The following data cover 20 crystals of space group P-3m1. Their minimum direct gap and formation energy were calculated with PBE, using Quantum ESPRESSO.

| crystal | minimum direct gap (eV) | formation energy (eV/atom) |
|---|---|---|
| K5LiF6 | 5.95 | -2.681 |
| Ba2MgF6 | 5.55 | -3.648 |
| MgPb2Br6 | 2.88 | -1.080 |
| Ba2SrTi3O9 | 1.97 | -3.103 |
| ZrAl2PbO6 | 1.31 | -2.476 |
| Ba2MgBr6 | 3.29 | -1.965 |
| Rb4AuIrC4 | 0.54 | 0.088 |
| Y2O3 | 4.44 | -3.522 |
| Ca2NF | 1.66 | -1.947 |
| Ba2SrZr3O9 | 3.42 | -3.250 |
| Na2GaCoO4 | 1.20 | -1.504 |
| Al2GaN3 | 2.65 | -0.781 |
| MgPb2F6 | 4.81 | -2.686 |
| Ge2PbTe3 | 0.55 | -0.168 |
| Ca2MgF6 | 6.85 | -3.763 |
| Cs3Ta2NbO9 | 1.70 | -2.337 |
| AlGa2N3 | 2.39 | -0.369 |
| Ca4Nb2O9 | 3.10 | -2.843 |
| MgCd2Br6 | 2.08 | -0.952 |
| K3Cr2AgO8 | 2.35 | -1.805 |

On the whole, a higher formation energy goes with a smaller minimum direct gap. Compare Al2GaN3 with ZrAl2PbO6: the formation energy is -0.781 eV/atom for Al2GaN3 and -2.476 eV/atom for ZrAl2PbO6, so higher for Al2GaN3, whereas the minimum direct gap of Al2GaN3, 2.65 eV, is larger than that of ZrAl2PbO6, 1.31 eV. Ba2MgBr6 and Ba2SrTi3O9 likewise break the trend. The formation energy of Ba2MgBr6 is higher, at -1.965 eV/atom compared with -3.103 eV/atom, whereas its minimum direct gap is larger: 3.29 eV against 1.97 eV for Ba2SrTi3O9.

It should be borne in mind that calculations such as these do not establish whether the crystals can be made. Several exist only on paper.